Band gaps across crystals with the half-Heusler structure

For 8 crystals with the half-Heusler structure, the table gives the band gaps as calculated with PBEsol in FLEUR. Before these calculations, the crystal structures are relaxed with PBE. Only the mean atomic mass derives from the formula itself, not from the calculations.

| crystal | mean atomic mass (u) | band gap (eV) |
|---|---|---|
| AgHgO | 108 | 0.0 |
| KAgO | 54 | 0.0 |
| LiAgS | 49 | 0.4 |
| CaMgSi | 31 | 0.6 |
| ZrCoBi | 120 | 1.0 |
| ZrCoSb | 91 | 1.1 |
| ZrCoAs | 75 | 1.2 |
| ZrCoP | 60 | 1.3 |

Knowing the mean atomic mass of a crystal here says little about its band gap. Moving one element down its group gives the series ZrCoP 1.3 eV, ZrCoAs 1.2 eV, ZrCoSb 1.1 eV, ZrCoBi 1.0 eV, and the band gap drops at each step. Averaged over the 3 crystals that contain silver, the band gap is 0.1 eV, compared with 1.0 eV for the rest.